For 11 crystals that contain manganese, the net spin moment per atom and density of states near the Fermi level given below were computed with VASP at the r2SCAN+rVV10 level. The crystal structures entering these calculations had been optimized with PBEsol. Values of the mean atomic mass follow from the formula of each crystal and are not calculation results.

| crystal | structure | net moment per atom (μB) | DOS within 0.2 eV of the Fermi level (states/eV per atom) | mean atomic mass (u) |
|---|---|---|---|---|
| MnFe6Pt | P4/mmm | 2.5 | 0.638 | 73.1 |
| Mn5Co3 | Im-3m | 2.5 | 0.782 | 56.4 |
| MnFe2Co2 | Immm | 2.4 | 0.653 | 56.9 |
| MnRh | CsCl type | 2.1 | 0.816 | 78.9 |
| MnFeCo2Ni4 | P-4m2 | 1.5 | 0.660 | 57.9 |
| MnFeNi3Pt3 | P-4m2 | 1.3 | 0.462 | 109.0 |
| MnFe2NiGe2 | P3m1 | 1.3 | 0.521 | 61.8 |
| NbMn2FeO6 | R3 | 1.1 | 0.341 | 35.5 |
| MnAlAgPt | F-43m | 1.0 | 0.354 | 96.2 |
| MnBe2Co | Heusler | 0.8 | 0.374 | 33.0 |
| MnZn2Au | P4/mmm | 0.8 | 0.490 | 95.7 |

With some exceptions, the crystals with a larger net spin moment per atom also show a higher density of states near the Fermi level. This tendency is not without exceptions. Although MnFe6Pt has the larger net spin moment per atom (2.5 μB against 2.1 μB for MnRh), its density of states near the Fermi level of 0.638 states/eV per atom is lower than that of MnRh, 0.816 states/eV per atom. A comparable exception arises for NbMn2FeO6 and MnZn2Au. The larger net spin moment per atom belongs to NbMn2FeO6 (1.1 μB, compared with 0.8 μB for MnZn2Au), but the density of states near the Fermi level of NbMn2FeO6, 0.341 states/eV per atom, is lower than that of MnZn2Au, 0.490 states/eV per atom.